This table gives effective electron mass, volume per atom and formation energy for 10 crystals of space group C2. The values are not measured. They were calculated with WC, using SIESTA.

<table>
<tr><th>crystal</th><th>electron mass (mₑ)</th><th>volume per atom (Å³)</th><th>formation energy (eV/atom)</th></tr>
<tr><td>Cu4SiCO6</td><td>0.92</td><td>13.835</td><td>−0.975</td></tr>
<tr><td>Zr2HfTiSO7</td><td>0.86</td><td>14.663</td><td>−3.089</td></tr>
<tr><td>SnC2O6</td><td>0.67</td><td>9.848</td><td>−1.170</td></tr>
<tr><td>Al3GaOs2</td><td>0.54</td><td>13.997</td><td>−0.442</td></tr>
<tr><td>MgSc4HfIn2O12</td><td>0.50</td><td>14.103</td><td>−2.891</td></tr>
<tr><td>Zr2HfTiS6O2</td><td>0.38</td><td>21.279</td><td>−1.776</td></tr>
<tr><td>ScInGe2O7</td><td>0.35</td><td>12.865</td><td>−2.166</td></tr>
<tr><td>Ge3Se2O4</td><td>0.28</td><td>19.331</td><td>−0.939</td></tr>
<tr><td>Ge3SnSe8</td><td>0.21</td><td>28.566</td><td>−0.229</td></tr>
<tr><td>GeSn3Se8</td><td>0.16</td><td>30.110</td><td>−0.258</td></tr>
</table>

Cu4SiCO6 has the largest effective electron mass, 0.92 mₑ. GeSn3Se8 has the smallest, 0.16 mₑ. In general, the volume per atom is smaller where the effective electron mass is larger, although there are exceptions. The tendency does not hold for Zr2HfTiSO7 and ScInGe2O7. For Zr2HfTiSO7, the effective electron mass is 0.86 mₑ and the volume per atom is 14.663 Å³. For ScInGe2O7, they are 0.35 mₑ and 12.865 Å³. So Zr2HfTiSO7 has the larger effective electron mass but the larger volume per atom. Likewise, Cu4SiCO6 does not follow the tendency when set against SnC2O6. With 0.92 mₑ, Cu4SiCO6 has the larger effective electron mass, while SnC2O6 has 0.67 mₑ. The volume per atom of Cu4SiCO6, however, is larger: 13.835 Å³, where SnC2O6 has 9.848 Å³. Split the table in two groups. The 4 crystals that contain germanium have a mean effective electron mass of 0.25 mₑ, and all others have a mean of 0.65 mₑ.